Maximum gap near the Fermi level and change in volume per atom of point defects in crystals that contain indium

Collected here are 12 point defects in crystals that contain indium together with their maximum gap near the Fermi level and change in volume per atom, as calculated in the unnamed plane-wave code with r2SCAN.

| crystal | crystal structure | defect | max. gap near the Fermi level (eV) | change in volume (%) |
|---|---|---|---|---|
| YSc4InN6 | Cm | Ti-doped, cell of 24 atoms | 0.897 | -1.560 |
| ZnIn2Se4 | I-4 | 10% Cd, +0.75% biaxial strain in the (001) plane | 1.506 | -0.398 |
| InS | Pnnm | I-doped, cell of 32 atoms | 1.231 | 0.986 |
| CuInS2 | I-42d | 10% Cd | 0.258 | 2.705 |
| Al2GaInO6 | R3 | Sn-doped, cell of 40 atoms | 3.315 | 3.895 |
| InCuO2 | R-3m | 3.12% S | 0.679 | 1.720 |
| NaSrIn3P4 | P-43m | Mg-doped, cell of 36 atoms | 0.530 | 0.672 |
| GaIn4P5 | R3m | Pb-doped, cell of 30 atoms | 0.613 | 1.679 |
| AlIn5AsP5 | P3m1 | Ga-doped, cell of 48 atoms | 0.862 | 0.011 |
| InP | wurtzite | 5.56% Sb | 0.930 | 1.784 |
| GaInCuAgTe4 | I-4 | 12.5% Hg | 0.490 | 0.500 |
| In4SeS5 | C2 | Ge-doped, cell of 40 atoms | 0.468 | -0.405 |

At 3.895 %, the change in volume per atom of Sn-doped Al2GaInO6 is the largest in the table. At the other end stands Ti-doped YSc4InN6, whose change in volume per atom of -1.560 % is the smallest. For these crystals, there is no evident connection between the maximum gap near the Fermi level and the change in volume per atom. If we separate the 3 crystals that contain gallium from the rest, their mean change in volume per atom is 2.025 %, compared with 0.613 % for the rest.